### Calculated volume per atom and maximum zone-centre phonon frequency without LO shift for crystals that contain indium

We used SevenNet with SevenNet-0+D3(BJ) to calculate the volume per atom and maximum zone-centre phonon frequency without LO shift of 14 crystals that contain indium, and the table summarizes what came out. Unlike the other columns, the mean atomic mass comes straight from the chemical formula and was not calculated.

```
crystal,mean atomic mass (u),volume per atom (Å³),"max. phonon at Γ, no LO shift (cm⁻¹)"
In3TeSeS (Cm),97.18,30.26,267
InSb3Te5Se (Pm),119.71,30.21,167
InSe (P6_3/mmc),96.90,29.82,236
In4TeSeS2 (P3m1),91.25,28.72,256
AlInSbAs (Pmm2),84.62,28.57,311
GaIn3Se4 (Cm),91.26,28.55,251
Ga3InSe4 (Cm),79.98,26.03,275
GaInS2 (P6_3mc),62.17,23.96,318
In5BP2N4 (P3m1),58.57,16.57,764
In2Pb2O5 (Ima2),80.45,16.36,601
AlGa3In2N6 (P3m1),45.82,12.66,729
NbInO4 (P2/c),45.29,12.41,775
AlInCu2O4 (P2/m),41.61,11.94,687
ScInN2 (R-3m),46.95,11.83,559
```

Of all the crystals listed, NbInO4 has the highest maximum zone-centre phonon frequency without LO shift (775 cm⁻¹) and InSb3Te5Se the lowest (167 cm⁻¹). The mean atomic mass and the maximum zone-centre phonon frequency without LO shift broadly move in opposite directions: a higher mean atomic mass usually comes with a lower maximum zone-centre phonon frequency without LO shift. In3TeSeS and GaIn3Se4 run against this tendency. Although the mean atomic mass of In3TeSeS is higher, 97.18 u as against 91.26 u, its maximum zone-centre phonon frequency without LO shift (267 cm⁻¹) is higher than that of GaIn3Se4 (251 cm⁻¹). The comparison of In5BP2N4 and AlInCu2O4 does not fit the tendency either, since In5BP2N4 has the higher mean atomic mass, 58.57 u against 41.61 u, while its maximum zone-centre phonon frequency without LO shift is higher, 764 cm⁻¹ against 687 cm⁻¹ for AlInCu2O4. For the 6 crystals that contain selenium, the mean maximum zone-centre phonon frequency without LO shift comes to 242 cm⁻¹, and for the rest it comes to 593 cm⁻¹. Ga3InSe4 and In2Pb2O5 differ little in mean atomic mass, at 79.98 u and 80.45 u, but clearly in maximum zone-centre phonon frequency without LO shift, at 275 cm⁻¹ and 601 cm⁻¹.